## Calculated lattice parameter a and minimum optical phonon frequency for crystals of space group R-3m that contain gold

Each row is one of 6 crystals of space group R-3m that contain gold. The columns give the lattice parameter a and minimum optical phonon frequency. These are calculated values, obtained with PBE in the unnamed code.

\begin{tabular}{lrr}
\hline
crystal & a (Å) & min. optical phonon at Γ (cm⁻¹) \\
\hline
In4AuPt & 4.6390 & 40.47 \\
Na3AuI4 & 4.5527 & -33.41 \\
ScZn2AuPd4 & 4.4630 & 59.21 \\
Al2In2CoAu & 4.2135 & 70.38 \\
AlAuTe2 & 4.1153 & 50.51 \\
AlAu & 3.1753 & 141.76 \\
\hline
\end{tabular}

- AlAu has the highest minimum optical phonon frequency in the table, 141.76 cm⁻¹. Na3AuI4 has the lowest minimum optical phonon frequency, -33.41 cm⁻¹.
- In most cases, the lattice parameter a is smaller where the minimum optical phonon frequency is higher. This is a tendency, not a rule.
- In4AuPt is an exception. Its minimum optical phonon frequency is higher than that of Na3AuI4 (40.47 cm⁻¹ against -33.41 cm⁻¹). Yet its lattice parameter a is larger: 4.6390 Å against 4.5527 Å.
- The 3 crystals that contain aluminium have a mean minimum optical phonon frequency of 87.55 cm⁻¹. The others have a mean of 22.09 cm⁻¹.

A negative phonon frequency in this table is an imaginary frequency. It shows that the structure, as given, is not stable.